Elastic constant C44, formation energy, mean nearest-neighbour distance and elastic constant C12 of crystals of two elements

The entries in the table are the elastic constant C44, formation energy, mean nearest-neighbour distance and elastic constant C12 of 18 crystals of two elements, computed with PET-OMat-S in UPET 0.3.1.

```
crystal,structure,C44 (GPa),formation energy (eV/atom),mean nearest-neighbour distance (Å),C12 (GPa)
Tl2Te5,I4/m,9,-0.053,2.964,3.9
Na3P,P6_3/mmc,11,-0.351,2.890,18.9
Sn3P4,P6_3/m,15,0.234,2.552,33.1
LuBi,rock salt,16,-0.692,3.122,16.9
Na3Bi,Fm-3m,19,-0.352,3.339,17.9
ZrAs,rock salt,20,-1.086,2.735,44.8
RhGe,CsCl type,21,-0.302,2.667,173.9
Th3Na,Cu3Au type,30,0.361,3.566,35.0
Zn3Pt2,P6_3/mmc,33,-0.313,2.583,92.4
TaCu,WC type,55,0.248,2.799,192.8
Fe4Rh,R-3m,60,0.103,2.470,33.2
LaN,rock salt,67,-1.374,2.654,76.5
NbMo3,P4/mmm,72,-0.067,2.769,199.7
Cr3P,I-42m,107,-0.334,2.292,204.7
TiPd3,Cu3Au type,107,-0.651,2.774,126.5
Co3Au,Cu3Au type,116,0.153,2.616,142.4
WP,WC type,171,-0.416,2.466,122.0
Ru8W,I4/mmm,207,0.095,2.688,108.5
```

Of the crystals listed, Cr3P has the highest elastic constant C12, 204.7 GPa, and Tl2Te5 the lowest, 3.9 GPa. Crystals with a higher elastic constant C44 tend to have a higher elastic constant C12 as well, although the trend is not without exceptions. The trend does not hold for LaN and RhGe. With 67 GPa, LaN has the higher elastic constant C44 (against 21 GPa for RhGe), but its elastic constant C12 is lower: 76.5 GPa against 173.9 GPa.